# Band gaps of crystals that contain fluorine

Using GPAW 26.7.0 with HSE06@PBE, we calculated the band gaps of 15 crystals that contain fluorine. The table summarises these values. The crystal structures were not relaxed with the same method. That step had already been done with LDA. We should keep in mind that the mean atomic mass comes from the formula alone, not from the calculations.

```
crystal          band gap (eV)  mean atomic mass (u)
CaF2 (fluorite)           9.83                  26.0
CsAsF6 (R-3)              8.15                  40.2
H4NF (P6_3mc)             8.14                   6.2
SrClF (P4/nmm)            7.28                  47.4
CaClF (P4/nmm)            7.27                  31.5
BaClF (P4/nmm)            6.78                  63.9
NaInF4 (R-3m)             6.64                  35.6
PbF2 (fluorite)           5.64                  81.7
GeF2 (fluorite)           5.13                  36.9
NaTlF4 (R-3m)             4.67                  50.6
GaTlF4 (I-4m2)            4.39                  58.3
SnF2 (fluorite)           4.27                  52.2
Cd2HgF6 (Immm)            4.08                  59.9
Y2BrNF2 (P-6m2)           4.07                  51.6
BaCdPF (P4/nmm)           1.87                  74.9
```

The band gap ranges from 1.87 eV for BaCdPF up to 9.83 eV for CaF2. Crystals with a larger band gap mostly have a lower mean atomic mass, although this is a tendency rather than a strict rule.

Not every pair follows this. Although PbF2 has a larger band gap than Y2BrNF2 (5.64 eV against 4.07 eV), its mean atomic mass is higher (81.7 u against 51.6 u). Although CsAsF6 and H4NF share nearly the same band gap, 8.15 eV and 8.14 eV, they differ clearly in mean atomic mass, which is 40.2 u for CsAsF6 and 6.2 u for H4NF. For GeF2 5.13 eV, SnF2 4.27 eV, PbF2 5.64 eV, which differ only in one element from the same group, there is no consistent rise or fall in the band gap.